### Band gap, density and volume per atom in crystals that contain arsenic

This table gives calculated values of the band gap, density and volume per atom for 11 crystals that contain arsenic. The calculations were carried out with PBE+D3 in GPAW 26.7.0. The mean atomic mass is derived from the composition given by the formula, not from any calculation.

```
crystal         structure  band gap (eV)  mean atomic mass (u)  density (g/cm³)  volume per atom (Å³)
GaAs            NiAs type           0.00                  72.3             6.20                 19.36
ZnGeAsN              P3m1           0.00                  56.7             5.59                 16.84
InAs             wurtzite           0.00                  94.9             5.49                 28.70
Ga4As3N             P-43m           0.00                  64.7             5.36                 20.06
Ga4SbAs3             Amm2           0.00                  78.2             5.20                 24.95
GaAs          zinc blende           0.29                  72.3             5.11                 23.49
AlGaIn2As2P2         Pmm2           0.63                  67.3             4.57                 24.45
Ga2AsP               P2/m           0.40                  61.3             4.55                 22.37
Al2GaAs3             Imm2           1.33                  58.1             4.14                 23.28
Al2SbAs              P3m1           0.54                  62.7             3.96                 26.26
AlAs             wurtzite           1.74                  51.0             3.65                 23.18
```

Among the crystals in the table, GaAs (NiAs type) has the highest density, at 6.20 g/cm³, and AlAs the lowest, at 3.65 g/cm³. In general, the band gap is smaller where the density is higher, with some exceptions. A case that does not fit is that of AlGaIn2As2P2 and Ga2AsP. The density is 4.57 g/cm³ for AlGaIn2As2P2 and 4.55 g/cm³ for Ga2AsP, and the band gap is 0.63 eV and 0.40 eV, so the crystal with the higher density here has the larger band gap.